### Formation energy and degree of spin polarisation near the Fermi level for a set of crystals that contain titanium

The table lists 9 crystals that contain titanium. For each one it gives the formation energy and degree of spin polarisation near the Fermi level. All values were calculated with PBE in VASP 6.6.1.

| crystal | formation energy (eV/atom) | degree of spin polarisation (%) |
|---|---|---|
| Sm2TiAlO6 (P4/mmm) | -3.16 | 98.9 |
| TiAl3O6 (R3) | -2.90 | 100.0 |
| LaTi2BiO6 (P4/mmm) | -2.60 | 5.4 |
| LaTiTeO2 (P4/mmm) | -1.85 | 7.5 |
| Li2TiCoAs2 (P-4m2) | -0.66 | 35.8 |
| TiAlGa2P4 (Pm) | -0.42 | 40.4 |
| TiFeSb (half-Heusler) | -0.37 | 72.4 |
| TiCrC2 (P4/mmm) | -0.34 | 44.9 |
| TiAlSb2 (P-4m2) | 0.09 | 91.7 |

There is no obvious pattern between the formation energy and the degree of spin polarisation near the Fermi level in these data.